For 7 crystals that contain selenium, the formation energy and effective hole mass were calculated with r2SCAN, using GPAW. The results are collected in the table that follows.

```
crystal     structure  formation energy (eV/atom)  hole mass (mₑ)
Na6ZnSe2S2     Cmc2_1                     -1.2331            0.75
Mg3CdSe2S2         Cm                     -1.3648            0.63
AlAuSeS            Cc                     -0.7224            0.44
Na2Cu2TeSe       P4mm                     -0.6408            0.33
CdSe         wurtzite                     -0.7559            0.27
Cd5Te3Se2          Cm                     -0.6310            0.22
ZnCdHgSe3          Cm                     -0.6196            0.16
```

Where the formation energy is higher, the effective hole mass is generally smaller. One departure from the rule concerns Na6ZnSe2S2 and Mg3CdSe2S2. Although Na6ZnSe2S2 has the higher formation energy (-1.2331 eV/atom, compared with -1.3648 eV/atom), its effective hole mass of 0.75 mₑ is larger than the 0.63 mₑ of Mg3CdSe2S2. A mean effective hole mass of 0.61 mₑ is found for the 3 entries that contain sulfur, compared with 0.24 mₑ for the rest. Of all the entries, Na6ZnSe2S2 shows the largest effective hole mass and ZnCdHgSe3 the smallest: 0.75 mₑ against 0.16 mₑ.